For 11 point defects in crystals that contain aluminium I calculated the change in volume per atom and density of states near the Fermi level with PBEsol, using the unnamed plane-wave code, and collected the results in the table below.

| crystal | crystal structure | defect | change in volume (%) | DOS within 0.4 eV of the Fermi level (states/eV per atom) |
|---|---|---|---|---|
| Zr2Al4C5 | R-3m | N-doped, cell of 33 atoms | -0.855 | 0.1 |
| AlB2 | P6/mmm | P-doped, cell of 72 atoms | 2.352 | 0.1 |
| Al3AsN2 | I-4m2 | 11.1% Se, −0.75% biaxial strain in the (001) plane | 0.043 | 0.1 |
| Al3Pt2 | P-3m1 | Pb-doped, cell of 45 atoms | 1.583 | 0.2 |
| Al2Cu | I4/mcm | 25% Mg | 7.400 | 0.3 |
| Al | fcc | 3.7% Ta | 0.024 | 0.4 |
| TiAl3 | I4/mmm | V-doped, cell of 36 atoms | -0.846 | 0.4 |
| TiAlMo2C2 | P6_3/mmc | 25% V | -1.529 | 0.4 |
| AlNi | CsCl type | Pt-doped, cell of 32 atoms | 0.659 | 0.4 |
| AlRu | CsCl type | Pd-doped, cell of 32 atoms | 0.221 | 0.7 |
| AlInIr6 | P4/mmm | Pd-doped, cell of 32 atoms | 0.076 | 1.0 |

Change in volume per atom and density of states near the Fermi level don't seem to be connected in any obvious way here. The largest change in volume per atom in the table belongs to Al2Cu with 25% Mg (7.400 %). The smallest belongs to TiAlMo2C2 with 25% V (-1.529 %).